## Computed density and volume per atom for crystals of space group R3m

Calculations with SevenNet-l3i5, carried out in SevenNet, provide the density and volume per atom of the 11 crystals of space group R3m listed below.

| crystal | density (g/cm³) | volume per atom (Å³) |
|---|---|---|
| TiWCN | 10.52 | 10.17 |
| AlInCuO4 | 5.53 | 11.55 |
| CoPdRu2Si8 | 5.60 | 14.62 |
| BaSr2Zr2Nb2O12 | 5.16 | 14.77 |
| ZrTiC | 5.37 | 15.57 |
| Ga2PN | 4.70 | 16.27 |
| Al2Cd4AgIr | 8.22 | 20.29 |
| ZnGaPS | 3.99 | 20.62 |
| Mg3Zn2Se2S3 | 3.25 | 23.39 |
| Zn5Pb2SeS6 | 4.99 | 24.06 |
| AlInAs2 | 4.56 | 26.57 |

As a rule, though not without exceptions, the crystals with the larger volume per atom are those with the lower density. This does not hold for Al2Cd4AgIr and BaSr2Zr2Nb2O12. The volume per atom is 20.29 Å³ for Al2Cd4AgIr and 14.77 Å³ for BaSr2Zr2Nb2O12, whereas the density is 8.22 g/cm³ for Al2Cd4AgIr and 5.16 g/cm³ for BaSr2Zr2Nb2O12, so that the density of Al2Cd4AgIr is higher.

A larger volume per atom would by itself make Al2Cd4AgIr less dense than BaSr2Zr2Nb2O12. Its atoms, however, are heavier on average (100.5 u against 45.9 u), and this accounts for its higher density. The volume per atom is nearly the same for Al2Cd4AgIr and ZnGaPS (20.29 Å³ and 20.62 Å³), but their densities differ clearly, at 8.22 g/cm³ and 3.99 g/cm³.